## Computed volume per atom and formation energy of crystals of space group F-43m

We run the unnamed code with PBEsol on 13 crystals of space group F-43m and report their calculated volume per atom and formation energy in the table. We derive the mean atomic mass from the formula, not from the calculations.

```
crystal,volume per atom (Å³),mean atomic mass (u),formation energy (eV/atom)
KEuHfMoO6,12.8,56.15,-2.7211
CsLiMoO4,21.2,42.83,-2.1924
CsRbSnCl6,29.8,61.09,-1.5859
Al5CuSe8,20.7,59.30,-0.7760
LiMn4AlSe8,20.2,63.25,-0.5253
In5CuSe8,25.1,90.67,-0.4616
Ga5CuSe8,21.3,74.57,-0.4398
Ga2AsP,21.3,61.34,-0.3527
AlNiAgPt,14.0,97.16,-0.3347
CsHgMoS4,47.3,79.67,-0.3271
InCo4AuSe8,19.0,84.23,-0.3212
AlCoAgPt,13.9,97.22,-0.1830
TiNiCuW,13.4,88.49,0.1407
```

At 0.1407 eV/atom, the formation energy of TiNiCuW exceeds that of every other crystal here, and at -2.7211 eV/atom, the formation energy of KEuHfMoO6 falls below all the rest. A higher formation energy tends to go with a higher mean atomic mass in this set. One exception involves CsHgMoS4 and In5CuSe8. The formation energy of CsHgMoS4 is higher (-0.3271 eV/atom against -0.4616 eV/atom), but its mean atomic mass is lower (79.67 u against 90.67 u). The comparison of InCo4AuSe8 with AlNiAgPt gives a further exception. With -0.3212 eV/atom against -0.3347 eV/atom, InCo4AuSe8 has the higher formation energy, while its mean atomic mass of 84.23 u is lower than the 97.16 u of AlNiAgPt. These results leave open whether all of the crystals can be made. Several exist only on paper.